Computed density and volume per atom of crystals of space group Cmmm

For 8 crystals of space group Cmmm, the table gives the density and volume per atom. The values come from calculations with PET-OMat-S, carried out in UPET. The mean atomic mass in the table comes from the chemical formula, not from the calculations.

| crystal | mean atomic mass (u) | density (g/cm³) | volume per atom (Å³) |
|---|---|---|---|
| CsRbFe4As4 | 74.1 | 5.66 | 21.765 |
| TaAl3 | 65.5 | 6.58 | 16.512 |
| La2YTaO7 | 60.0 | 6.65 | 14.972 |
| Zn2CdCo6Si3 | 56.8 | 7.98 | 11.815 |
| WTeO6 | 50.9 | 5.55 | 15.235 |
| Mg4Ni3Ag | 47.6 | 5.24 | 15.085 |
| Zr3TiN4 | 47.2 | 6.79 | 11.550 |
| InMoO4 | 45.8 | 6.10 | 12.475 |

The mean atomic mass broadly follows the volume per atom. Compare WTeO6 with La2YTaO7. The volume per atom is 15.235 Å³ for WTeO6 and 14.972 Å³ for La2YTaO7. The mean atomic mass, however, is 50.9 u for WTeO6 and 60.0 u for La2YTaO7, so it is lower for WTeO6.